## Crystals that contain silicon: density and mean nearest-neighbour distance

This page collects calculated density and mean nearest-neighbour distance for 10 crystals that contain silicon. The calculations used r2SCAN+rVV10 in the unnamed code. The mean atomic mass is not a calculated result. It follows from the formula.

```
crystal       structure  mean atomic mass (u)  density (g/cm³)  mean nearest-neighbour distance (Å)
Ti3SiC2        P6_3/mmc                 32.62             4.54                                 2.20
SiGe3Sn4O16        Imm2                 40.70             6.47                                 1.90
ZrTiSi            P-62m                 55.73             5.29                                 2.66
HfNiSi4            R-3m                 58.25             6.33                                 2.37
Co4SiGe3             Cm                 60.21             7.96                                 2.34
Co3Mo3Si2Sn2         Pm                 75.82             8.35                                 2.36
PdPtSi2          Pmc2_1                 89.42            10.03                                 2.42
Si5Pb3             Pmm2                 95.25             5.96                                 2.49
Pd2Pt2SiGe           Cm                117.29            12.33                                 2.45
Ta8Nb2Si5          C2/m                118.26            11.27                                 2.54
```

Pd2Pt2SiGe has the highest density here (12.33 g/cm³). Ti3SiC2 has the lowest (4.54 g/cm³). A higher mean atomic mass mostly goes with a higher density here. The tendency does not hold for Si5Pb3 compared with Co4SiGe3. Si5Pb3 has the higher mean atomic mass, 95.25 u against 60.21 u. Its density of 5.96 g/cm³ is still lower than the 7.96 g/cm³ of Co4SiGe3. Si5Pb3 is less dense than Co4SiGe3 despite its heavier atoms. This comes down to volume per atom. It is 26.530 Å³ for Si5Pb3 and 12.559 Å³ for Co4SiGe3. Mass over volume per atom gives density, so nothing else is needed to explain it.

Whether each of these crystals can be made is an open question here. These calculations do not answer it. Some have never been made.